### A table of minimum direct gap, effective electron mass and effective hole mass for crystals that contain tellurium

For this exercise we take 6 crystals that contain tellurium and tabulate their minimum direct gap, effective electron mass and effective hole mass, values that were calculated with GLLB-SC using GPAW. The calculations were done on structures relaxed beforehand with a separate method, rev-vdW-DF2. The mean atomic mass in the table is not a result of the calculations but follows directly from the formula. We should add that calculations like these do not establish that all of the crystals can be made. Some of them exist only on paper.

| crystal | minimum direct gap (eV) | electron mass (mₑ) | mean atomic mass (u) | hole mass (mₑ) |
|---|---|---|---|---|
| Sn2BiSb3Te8 (Cm) | 0.39 | 0.12 | 130.9 | 0.1 |
| CdBi4Te7 (P-3m1) | 0.71 | 0.16 | 153.5 | 0.2 |
| Ge2TeSe (Pmc2_1) | 0.84 | 0.26 | 88.0 | 0.3 |
| ZnSnTe2 (R3m) | 0.90 | 0.33 | 109.8 | 0.3 |
| WMoTeSe3 (P3m1) | 1.13 | 0.72 | 107.4 | 1.2 |
| Ge8TeSe4S3 (Pm) | 1.29 | 0.26 | 70.0 | 0.5 |

The effective hole mass ranges from 0.1 mₑ for Sn2BiSb3Te8 up to 1.2 mₑ for WMoTeSe3. Broadly speaking, the crystals with a larger effective hole mass are also those with a larger minimum direct gap, though the link is a tendency rather than a rule. One exception is WMoTeSe3 compared with Ge8TeSe4S3. Its effective hole mass of 1.2 mₑ exceeds the 0.5 mₑ of Ge8TeSe4S3, while its minimum direct gap of 1.13 eV is smaller than the 1.29 eV of Ge8TeSe4S3. For the 3 crystals that contain selenium, the effective hole mass averages 0.7 mₑ, whereas the remaining crystals have a mean of 0.2 mₑ.